### Ionisation energy, band gap and electron affinity of films that contain lithium

This table covers 8 films that contain lithium and gives ionisation energy, band gap and electron affinity for each. The values come from PBE+D3(BJ) calculations run in GPAW. Before these calculations, each structure was relaxed with PBE.

| crystal | crystal structure | film | ionisation energy (eV) | band gap (eV) | electron affinity (eV) |
|---|---|---|---|---|---|
| Li2AgBr3(010) | C2/m | 18.0 Å | 5.741 | 2.44 | 3.303 |
| LiBeP(100) | P4/nmm | 9.0 Å | 4.436 | 1.33 | 3.110 |
| Li4CdP2(11-20) | R-3m | 10.9 Å | 4.247 | 0.86 | 3.383 |
| LiZnSb(10-10) | P6_3mc | 15.5 Å | 4.241 | 0.34 | 3.902 |
| LiCuH2(110) | I-42d | 7.5 Å | 4.207 | 1.61 | 2.596 |
| LiZnP(110) | half-Heusler | 18.3 Å | 4.116 | 1.20 | 2.919 |
| Li4IN(11-20) | R-3m | 7.7 Å | 3.653 | 1.81 | 1.846 |
| Li2AgSb(100) | Cmcm | 12.1 Å | 3.298 | 0.41 | 2.886 |

The largest electron affinity belongs to LiZnSb(10-10) (3.902 eV), and the smallest electron affinity to Li4IN(11-20) (1.846 eV). Crystals with a higher ionisation energy tend to have a larger electron affinity. One exception is Li2AgBr3(010). Its ionisation energy is higher than that of LiZnSb(10-10), 5.741 eV against 4.241 eV. Yet its electron affinity is smaller, 3.303 eV against 3.902 eV. Compare LiZnSb(10-10) (ionisation energy 4.241 eV, electron affinity 3.902 eV) with LiCuH2(110) (ionisation energy 4.207 eV, electron affinity 2.596 eV). The ionisation energy is nearly equal, the electron affinity is not.